Below are 12 crystals of space group I-4m2. For each, formation energy, mean nearest-neighbour distance and band gap were computed with revTPSS in VASP.

| crystal | formation energy (eV/atom) | mean nearest-neighbour distance (Å) | band gap (eV) |
|---|---|---|---|
| Ge4C | 0.3967 | 2.26 | 0.0 |
| Ge5Pb | 0.1596 | 2.54 | 0.0 |
| Ge4Sn | 0.0316 | 2.54 | 0.0 |
| Ge5Sn | 0.0295 | 2.52 | 0.0 |
| SiGe4 | 0.0164 | 2.44 | 0.3 |
| SiGe5 | 0.0131 | 2.44 | 0.4 |
| AlIn4Sb5 | -0.0323 | 2.79 | 0.1 |
| AlIn4P5 | -0.2305 | 2.51 | 1.1 |
| Al2InAsP2 | -0.3903 | 2.43 | 1.5 |
| SrCuAuGe2 | -0.4452 | 2.67 | 0.0 |
| Hf2SiSnO8 | -2.7526 | 1.85 | 3.4 |
| Hf2SiGeO8 | -2.9281 | 1.76 | 4.9 |

Crystals with a higher formation energy tend to have a smaller band gap. Compare SiGe4 with SrCuAuGe2. The formation energy is 0.0164 eV/atom for SiGe4 and -0.4452 eV/atom for SrCuAuGe2. The band gap is 0.3 eV and 0.0 eV. So SiGe4 has the higher formation energy and yet the larger band gap. Averaged over the 4 crystals that contain silicon, the band gap is 2.2 eV. Over all other crystals it is 0.3 eV.